## Calculated volume per atom, density and effective electron mass of crystals that contain calcium

The volume per atom, density and effective electron mass of 13 crystals that contain calcium are given in the table below. None of these values is measured: each was calculated with r2SCAN in the unnamed code.

| crystal | structure | volume per atom (Å³) | density (g/cm³) | electron mass (mₑ) |
|---|---|---|---|---|
| CaCu2Se2 | P-3m1 | 19.5 | 5.5 | 0.146 |
| BaCa3Sb2O | I4mm | 28.6 | 4.3 | 0.224 |
| CaZnO2 | P-6m2 | 13.9 | 4.1 | 0.240 |
| SrCaSn2O6 | I-42m | 12.9 | 5.9 | 0.315 |
| CaZnO2 | R-3m | 11.6 | 4.9 | 0.356 |
| SrCaZr2O6 | P4/mmm | 14.1 | 4.8 | 0.521 |
| SrCaZr2O6 | Fm-3m | 14.1 | 4.8 | 0.524 |
| Ca2ZrHfO6 | P4/mmm | 13.8 | 5.4 | 0.529 |
| Sr3CaO4 | Pm-3m | 16.4 | 4.6 | 0.536 |
| Ba2CaTi3O9 | P-3m1 | 12.3 | 5.4 | 0.622 |
| CaLa2Se4 | I-42d | 26.6 | 5.7 | 0.643 |
| KCaLuH6 | P-6m2 | 11.9 | 4.0 | 0.696 |
| BaCaHf2O6 | Amm2 | 14.2 | 7.4 | 0.708 |

Knowing the effective electron mass of a crystal in this table does not say much about its density. Looking at the effective electron mass, the two ends of the range are BaCaHf2O6 at 0.708 mₑ and CaCu2Se2 at 0.146 mₑ.